Films with (010) faces that contain phosphorus: ionisation energy, electron affinity and band gap

Listed: ionisation energy, electron affinity and band gap of 12 films with (010) faces that contain phosphorus. All values were calculated with PBE in GPAW 26.7.0. The crystal structures had been relaxed beforehand with PBEsol.

| crystal | crystal structure | film | ionisation energy (eV) | electron affinity (eV) | band gap (eV) |
|---|---|---|---|---|---|
| Al6SbAsP4(010) | Cm | 17.9 Å | 4.972 | 4.38 | 0.6 |
| GaInAsP(010) | Cm | 10.2 Å | 4.991 | 4.04 | 1.0 |
| GaIn2AsP2(010) | Imm2 | 18.4 Å | 4.968 | 4.12 | 0.9 |
| AlB3PN3(010) | Cm | 7.0 Å | 5.029 | 4.14 | 0.9 |
| Al5As4P(010) | Cm | 8.0 Å | 5.440 | 4.29 | 1.1 |
| Al3Ga2As2P3(010) | Cm | 7.8 Å | 5.443 | 4.24 | 1.2 |
| Ga2AsP(010) | Cm | 17.6 Å | 4.966 | 3.72 | 1.2 |
| In3Sb2P(010) | Imm2 | 20.1 Å | 4.536 | 4.31 | 0.2 |
| Al3GaP4(010) | Cm | 9.6 Å | 5.725 | 3.97 | 1.8 |
| AlInP2(010) | Pmc2_1 | 20.8 Å | 5.330 | 3.89 | 1.4 |
| Al2AsP(010) | Pmc2_1 | 20.4 Å | 5.351 | 3.96 | 1.4 |
| AlB3As2P2(010) | Cm | 3.4 Å | 5.472 | 4.12 | 1.4 |

A tendency is seen for the band gap to be larger in crystals whose ionisation energy is higher. AlB3PN3(010) and Ga2AsP(010) run against this. AlB3PN3(010) has the higher ionisation energy (5.029 eV against 4.966 eV), but its band gap, 0.9 eV, is smaller than the 1.2 eV of Ga2AsP(010). Al3Ga2As2P3(010) and AlInP2(010) likewise depart from the tendency. The ionisation energy of Al3Ga2As2P3(010) is higher (5.443 eV against 5.330 eV), but its band gap, at 1.2 eV, is smaller than the 1.4 eV of AlInP2(010). The ionisation energy of Al3GaP4(010), 5.725 eV, is the highest ionisation energy in the table. At the other end stands In3Sb2P(010) with 4.536 eV.